All values in the table were calculated with PBEsol using the unnamed code. They cover the distance to the site's neighbours, change in volume per atom and maximum gap near the Fermi level of 12 zirconium-doped crystals.

```
crystal      crystal structure                      defect  mean distance to neighbours (Å)  change in volume (%)  max. gap near the Fermi level (eV)
Ta3N5                     Cmcm  Zr-doped, cell of 48 atoms                             2.16                 0.721                                 1.2
CaF2                  fluorite  Zr-doped, cell of 24 atoms                             2.34                -0.434                                 6.7
YAl4N5                    C2/m  Zr-doped, cell of 60 atoms                             2.19                 1.119                                 1.6
ThPdSn            half-Heusler  Zr-doped, cell of 24 atoms                             2.79                -2.037                                 0.3
ThPtSn            half-Heusler  Zr-doped, cell of 24 atoms                             2.78                -2.048                                 0.6
Hf2CN4                   P-3m1  Zr-doped, cell of 28 atoms                             2.11                 0.211                                 2.4
In4CuAg3Te8                P-4  Zr-doped, cell of 32 atoms                             2.78                 0.182                                 0.3
HfNF              half-Heusler  Zr-doped, cell of 48 atoms                             2.23                 0.089                                 3.7
TaNbO5                    P2/m  Zr-doped, cell of 28 atoms                             2.08                 1.384                                 2.1
K2TaNbO6                    Pm  Zr-doped, cell of 40 atoms                             2.08                 1.605                                 2.0
Ta2O5                     Cmmm  Zr-doped, cell of 28 atoms                             2.08                 1.403                                 2.4
BaTiO3                    Amm2  Zr-doped, cell of 40 atoms                             2.08                 1.969                                 2.3
```

Averaged over the 4 crystals that contain oxygen, the distance to the site's neighbours is 2.08 Å, against 2.42 Å for the rest. A larger change in volume per atom mostly goes with a smaller distance to the site's neighbours. The trend does not hold for Zr-doped YAl4N5 compared with Zr-doped Hf2CN4. With a change in volume per atom of 1.119 % against 0.211 %, Zr-doped YAl4N5 still has the larger distance to the site's neighbours, 2.19 Å against 2.11 Å.